Here we have 10 point defects in crystals that contain oxygen, and for each one the table lists the change in volume per atom and maximum gap near the Fermi level, which we calculated with LDA in GPAW 26.7.0.

| crystal | crystal structure | defect | change in volume (%) | max. gap near the Fermi level (eV) |
|---|---|---|---|---|
| BaSrS2O6 | Pm | 25% Bi | 6.006 | 3.660 |
| CaZrO3 | P3m1 | Hf-doped, +2% biaxial strain in the (0001) plane, cell of 30 atoms | -0.006 | 3.587 |
| SiO2 | P4_12_12 | 12.5% F | 4.718 | 2.906 |
| TiSnO4 | I-4m2 | Sb-doped, cell of 30 atoms | -0.188 | 2.826 |
| Al2O3 | R-3c | 16.7% Br | 31.834 | 2.474 |
| HfTi3O8 | C222 | V-doped, cell of 36 atoms | -0.514 | 2.082 |
| TaNbO5 | P2/m | 10% N | 19.409 | 1.336 |
| Ta2O5 | Cmmm | 10% N | 1.154 | 1.296 |
| KNbO3 | Pm | Re-doped, +2.25% biaxial strain in the (001) plane, cell of 30 atoms | -0.270 | 1.269 |
| AlBO3 | R-3c | 16.7% P | 17.970 | 1.163 |

Change in volume per atom and maximum gap near the Fermi level don't seem to be connected in any clear way for these crystals.